Point defects in crystals that contain titanium: density of states near the Fermi level and substitution energy

Listed here are 9 point defects in crystals that contain titanium with their density of states near the Fermi level and substitution energy, all calculated at the PBEsol level using GPAW.

```
crystal	crystal structure	defect	DOS within 0.4 eV of the Fermi level (states/eV per atom)	substitution energy (eV)
Hf2Ti3N5	C2/m	C-doped, cell of 30 atoms	0.38	1.7
TiN	rock salt	V-doped, cell of 32 atoms	0.42	1.5
TiCo2NiSi5	Imm2	Zr-doped, cell of 36 atoms	0.39	0.6
Ti3TaSi4	Pmmm	Ge-doped, cell of 32 atoms	0.59	0.3
TiNiSi2	P4/mmm	Zr-doped, cell of 32 atoms	0.50	0.2
TiTaAl4	Amm2	Zn-doped, cell of 36 atoms	0.43	0.2
TiW2	CdI2 type	Nb-doped, cell of 27 atoms	0.86	0.0
TiCoMo	Ima2	Pt-doped, cell of 24 atoms	1.06	-0.4
Ti3Zn3N	Fd-3m	O-doped, cell of 28 atoms	0.70	-1.6
```

In most cases a crystal with a higher substitution energy has a lower density of states near the Fermi level. The tendency does not hold for Ge-doped Ti3TaSi4 against Zn-doped TiTaAl4: the substitution energy is higher for Ge-doped Ti3TaSi4 (0.3 eV against 0.2 eV), whereas its density of states near the Fermi level is higher (0.59 states/eV per atom against 0.43 states/eV per atom). Of these crystals, Pt-doped TiCoMo has the highest density of states near the Fermi level, at 1.06 states/eV per atom, whilst C-doped Hf2Ti3N5 has the lowest density of states near the Fermi level, at 0.38 states/eV per atom. Defect energies refer to neutral defects, with atoms exchanged with the pure elements.